In this example, 7 crystals of space group I-4m2 are compared. Their lattice parameter a and elastic constant C11 were calculated with CHGNet 0.3.0, using the chgnet package. It should be kept in mind that the mean atomic mass follows from the formula and is not a result of the calculations.

| crystal | a (Å) | C11 (GPa) | mean atomic mass (u) |
|---|---|---|---|
| Mg2Cd3Te5 | 4.62 | 42.31 | 102 |
| Mg2Cd3Se5 | 4.32 | 57.83 | 78 |
| Mg2Cd3S5 | 4.14 | 56.79 | 55 |
| TiTaO4 | 3.93 | 268.04 | 49 |
| TaVO4 | 3.93 | 297.10 | 49 |
| HfGeO4 | 3.86 | 255.49 | 53 |
| TiVO4 | 3.78 | 182.58 | 27 |

The elastic constant C11 ranges from 42.31 GPa for Mg2Cd3Te5 to 297.10 GPa for TaVO4. In general, the elastic constant C11 tends to be lower where the mean atomic mass is higher. This is a tendency, not a strict rule. An exception to this tendency is formed by TiTaO4 and TiVO4. The mean atomic mass of TiTaO4 is higher (49 u against 27 u), yet its elastic constant C11 (268.04 GPa) is higher than that of TiVO4 (182.58 GPa). The table can be split into the 3 crystals that contain cadmium and the rest. The mean elastic constant C11 is 52.31 GPa for the first group and 250.80 GPa for the second.